For 7 crystals that contain oxygen, we collect here the band gap and effective hole mass as obtained from PBEsol calculations carried out in GPAW. The geometries were taken from an earlier relaxation with PBE.

```
crystal    structure  band gap (eV)  hole mass (mₑ)
BaSnO2           R3m            1.7           1.112
Li2TaNbO6       Amm2            3.3           3.228
Ba2Ta2O7       Fd-3m            0.9           0.981
ScB3O6            C2            4.2           2.206
ZrHfGeO6        P3m1            1.9           0.962
Si2GeCO8          C2            4.4           2.658
SiGeO4          Pmmm            2.6           1.327
```

Of all entries, Si2GeCO8 shows the largest band gap and Ba2Ta2O7 the smallest. Crystals with a larger effective hole mass tend to have a larger band gap as well. An example of an exception is provided by BaSnO2 and ZrHfGeO6. The effective hole mass is larger for BaSnO2 (1.112 mₑ) than for ZrHfGeO6 (0.962 mₑ), but the band gap is smaller for BaSnO2, at 1.7 eV against 1.9 eV.